Below you'll find mean nearest-neighbour distance, density of states near the Fermi level, net spin moment per atom and degree of spin polarisation near the Fermi level of 6 crystals of space group Pm-3m, as calculated with PBE in ABINIT.

```
crystal  mean nearest-neighbour distance (Å)  DOS within 0.2 eV of the Fermi level (states/eV per atom)  net moment per atom (μB)  degree of spin polarisation (%)
Co3SnC                                 2.079                                                        0.8                     0.355                             23.1
Mn3GaC                                 2.064                                                        0.8                     0.815                             40.0
Mn3AlC                                 2.059                                                        0.8                     0.780                             42.2
Mn3InC                                 2.135                                                        1.1                     1.194                             53.2
CdCo3N                                 2.082                                                        0.9                     0.666                             58.3
ZnCo3C                                 2.019                                                        0.8                     0.213                             60.2
```

In general, a larger mean nearest-neighbour distance comes with a higher density of states near the Fermi level in this table. Of all entries, Mn3InC shows the largest mean nearest-neighbour distance, 2.135 Å, and ZnCo3C the smallest, 2.019 Å. Going down the group in Mn3AlC 2.059 Å, Mn3GaC 2.064 Å, Mn3InC 2.135 Å, the mean nearest-neighbour distance rises at every step.